The table lists the volume per atom and net spin moment per atom of 8 crystals of space group P4/nmm, calculated with PBE in VASP. Not all of these crystals are necessarily possible to make, and calculations of this kind cannot decide this. Some exist only on paper.

```
crystal,volume per atom (Å³),net moment per atom (μB)
Ta4Co2WMo,15.8,0.26
CoRh,12.6,0.93
SrCo3P,15.5,0.00
PrIO,27.8,0.67
LaNiPdGe2,18.7,0.00
CaNi2BiSb,21.2,0.00
BaCo2Sb2,21.8,0.12
BaGa2NiAu,21.6,0.00
```

No clear trend links the net spin moment per atom to the volume per atom across these crystals. PrIO has the largest volume per atom in the table, 27.8 Å³, and CoRh has the smallest volume per atom, 12.6 Å³. For the 4 entries that contain cobalt, the mean volume per atom comes to 16.4 Å³. The other entries average 22.3 Å³.